Using GPAW at the r2SCAN level, we obtain the substitution energy and maximum gap near the Fermi level for 12 point defects in crystals that contain arsenic. The table below summarizes them.

| crystal | crystal structure | defect | substitution energy (eV) | max. gap near the Fermi level (eV) |
|---|---|---|---|---|
| NbAsO5 | P4/nmm | Si-doped, cell of 28 atoms | -2.855 | 4.037 |
| Al7As5P2 | R3m | Be-doped, cell of 42 atoms | 1.794 | 1.565 |
| Al5As3P2 | R3m | Zn-doped, cell of 30 atoms | 1.448 | 1.442 |
| AlCdAsSe | R3m | Hg-doped, cell of 28 atoms | 2.403 | 1.307 |
| B6AsP5 | Cm | Se-doped, cell of 24 atoms | 2.478 | 1.129 |
| CdSiAs2 | I-42d | Cu-doped, cell of 32 atoms | 1.046 | 1.084 |
| Al2In3As5 | Cm | P-doped, cell of 30 atoms | -0.050 | 1.004 |
| AlGaSbAs | R3m | Se-doped, cell of 28 atoms | 0.021 | 0.974 |
| AlGa3SbAs3 | Amm2 | Cd-doped, cell of 32 atoms | 1.082 | 0.657 |
| Al3BAs2P2 | P3m1 | Zn-doped, cell of 32 atoms | -0.939 | 0.638 |
| Li2Mg2BiAs | P-4m2 | Cu-doped, cell of 24 atoms | 1.891 | 0.527 |
| Al3Ga3Sb4As2 | Cm | Sn-doped, cell of 24 atoms | 1.062 | 0.349 |

In this table the maximum gap near the Fermi level and the substitution energy show no clear relation. Among these crystals, Se-doped B6AsP5 has the highest substitution energy, 2.478 eV, and Si-doped NbAsO5 the lowest, -2.855 eV. The calculations treat the defects as neutral and take the pure elements as the source and sink of the exchanged atoms.